The table lists the elastic constant C12 and Debye temperature of 9 crystals of space group R-3m, as calculated with SevenNet-0 in SevenNet 0.13.0.

| crystal | C12 (GPa) | elastic Debye temperature (K) |
|---|---|---|
| KBiTe2 | 15.6 | 140.1 |
| NaInF4 | 64.6 | 312.7 |
| Al5Ag2 | 68.4 | 271.9 |
| Mn5Al2 | 81.6 | 417.6 |
| Sc6InN7 | 117.9 | 632.3 |
| Hf6TaC7 | 152.8 | 482.9 |
| Zr2NO | 170.7 | 378.2 |
| YGa4N5 | 179.6 | 495.8 |
| Zr2Hf3N5 | 200.6 | 431.5 |

The Debye temperature is mostly higher where the elastic constant C12 is higher. This tendency is not followed by Zr2Hf3N5 and Sc6InN7. Although Zr2Hf3N5 has the higher elastic constant C12 (200.6 GPa against 117.9 GPa), its Debye temperature is lower (431.5 K against 632.3 K). When the 4 crystals that contain nitrogen are taken separately, their mean Debye temperature is 484.4 K, against 325.0 K for all others. Of all entries, the Debye temperature is highest for Sc6InN7 (632.3 K) and lowest for KBiTe2 (140.1 K).